Minimum optical phonon frequency, density, maximum zone-centre phonon frequency without LO shift and volume per atom across crystals of space group P4/nmm

The table lists minimum optical phonon frequency, density, maximum zone-centre phonon frequency without LO shift and volume per atom for 10 crystals of space group P4/nmm, calculated with MACE-MPA-0 in MACE 0.3.16.

| crystal | min. optical phonon at Γ (cm⁻¹) | density (g/cm³) | max. phonon at Γ, no LO shift (cm⁻¹) | volume per atom (Å³) |
|---|---|---|---|---|
| LaNiBP | 65.42 | 5.94 | 542 | 16.73 |
| PbClF | 33.77 | 6.80 | 286 | 21.31 |
| Co2Ni | 108.13 | 8.95 | 245 | 10.92 |
| DyTiSi | 92.27 | 6.55 | 289 | 20.14 |
| SrClF | 94.28 | 3.85 | 291 | 20.41 |
| HfPtSiP | -85.60 | 11.11 | 246 | 16.17 |
| CoCu | 123.58 | 8.82 | 231 | 11.53 |
| NbWC | 116.82 | 12.03 | 646 | 13.28 |
| BaClF | 72.76 | 4.35 | 272 | 24.39 |
| TaMoN | 63.83 | 13.15 | 380 | 12.25 |

The highest density is found for TaMoN and the lowest density for SrClF, at 13.15 g/cm³ and 3.85 g/cm³. Crystals with a larger volume per atom mostly have a lower density. One exception is PbClF compared with LaNiBP: its volume per atom is larger (21.31 Å³ against 16.73 Å³), but its density is higher (6.80 g/cm³ against 5.94 g/cm³). The higher density of PbClF despite its larger volume per atom follows from its mean atomic mass, 87 u compared with 60 u for LaNiBP. The mean density is 5.00 g/cm³ for the 3 crystals that contain fluorine and 9.51 g/cm³ for the remainder. Negative frequencies in the table denote imaginary modes, so the structure is not stable in this form.